Calculated gap between filled and empty levels and maximum atomic spin moment for fluorine interstitials

I ran PBEsol calculations in VASP 6.6.1 for 14 fluorine interstitials, and the table collects their gap between filled and empty levels and maximum atomic spin moment.

| crystal | crystal structure | defect | gap between filled and empty levels (eV) | max. spin moment of an atom (μB) |
|---|---|---|---|---|
| Li2TaNbO6 | R3 | F interstitial, cell of 41 atoms | 0.000 | 0.153 |
| CaF2 | I4/mmm | F interstitial, +1.5% biaxial strain in the (001) plane, cell of 25 atoms | 0.000 | 0.424 |
| CdPtF6 | R-3 | F interstitial, cell of 33 atoms | 0.000 | 0.193 |
| BeSO4 | I-4 | F interstitial, cell of 31 atoms | 0.000 | 0.188 |
| Mg2SiGeO6 | Cm | F interstitial, cell of 31 atoms | 0.177 | 0.258 |
| PbClF | Pmmn | F interstitial, −2% biaxial strain in the (100) plane, cell of 25 atoms | 0.206 | 0.302 |
| K2PtF6 | P-3m1 | F interstitial, cell of 28 atoms | 0.450 | 0.389 |
| SnO2 | P4_2/mnm | F interstitial, cell of 25 atoms | 0.502 | 0.323 |
| GeO2 | P4_12_12 | F interstitial, cell of 25 atoms | 0.665 | 0.503 |
| CsCl | CsCl type | F interstitial, cell of 33 atoms | 0.701 | 0.344 |
| Cr2O3 | R-3c | F interstitial, cell of 41 atoms | 0.770 | 2.588 |
| Li8TiO6 | P6_3cm | F interstitial, cell of 31 atoms | 1.152 | 0.430 |
| LiAlO2 | R-3m | F interstitial, −0.75% biaxial strain in the (0001) plane, cell of 29 atoms | 1.190 | 0.421 |
| MgF2 | P4_2/mnm | F interstitial, −2.4% biaxial strain in the (001) plane, cell of 25 atoms | 1.202 | 0.412 |

Crystals with a larger maximum atomic spin moment mostly have a larger gap between filled and empty levels as well, though not in every case. The F interstitial in CaF2 does not fit the trend. Compared with the F interstitial in SnO2, its maximum atomic spin moment is larger (0.424 μB against 0.323 μB), while its gap between filled and empty levels is smaller (0.000 eV against 0.502 eV). I also found the F interstitial in GeO2 and the F interstitial in MgF2 going against it. With 0.503 μB against 0.412 μB, the F interstitial in GeO2 has a larger maximum atomic spin moment than the F interstitial in MgF2, while its gap between filled and empty levels of 0.665 eV is smaller than that of the F interstitial in MgF2, which is 1.202 eV. The F interstitial in CaF2 and the F interstitial in LiAlO2 have nearly the same maximum atomic spin moment (0.424 μB and 0.421 μB), but clearly different gaps between filled and empty levels (0.000 eV and 1.190 eV).